This table covers 6 crystals that contain oxygen. The columns give band gaps, calculated with PBEsol using CP2K 2026.2. The geometries used here were relaxed with r2SCAN first. Unlike the other columns, the mean atomic mass follows from the formula and was not calculated.

| crystal | structure | band gap (eV) | mean atomic mass (u) |
|---|---|---|---|
| ReMoO6 | P4/mbm | 0.0 | 47.3 |
| KGaSO | Pmm2 | 0.0 | 39.2 |
| Ba2NbFeO6 | P4/mmm | 0.0 | 51.9 |
| BaSrTi2O6 | Fm-3m | 1.7 | 41.7 |
| LuTaO4 | Cmmm | 2.6 | 70.0 |
| SrTiO3 | P2_1/m | 4.0 | 36.7 |

No clear pattern links the band gap to the mean atomic mass in this set.